# Calculated distance to the site's neighbours and density of states near the Fermi level for point defects in crystals that contain nitrogen

This table lists distance to the site's neighbours and density of states near the Fermi level for 6 point defects in crystals that contain nitrogen, all calculated with HSE06 in the unnamed code.

```
crystal  crystal structure                     defect  mean distance to neighbours (Å)  DOS within 0.4 eV of the Fermi level (states/eV per atom)
Ti2GaN            P6_3/mmc                      25% C                            2.077                                                       0.30
Ti2InN            P6_3/mmc  B-doped, cell of 32 atoms                            2.138                                                       0.38
WN                 WC type                    12.5% B                            2.190                                                       0.37
TiN              rock salt                   12.5% Pd                            2.262                                                       0.33
HfN              rock salt                    3.7% Cd                            2.332                                                       0.23
Zr2InN            P6_3/mmc                      25% P                            2.488                                                       0.35
```

As far as this table goes, distance to the site's neighbours and density of states near the Fermi level look unrelated. The highest density of states near the Fermi level in the table belongs to B-doped Ti2InN, at 0.38 states/eV per atom, and the lowest to HfN with 3.7% Cd, at 0.23 states/eV per atom.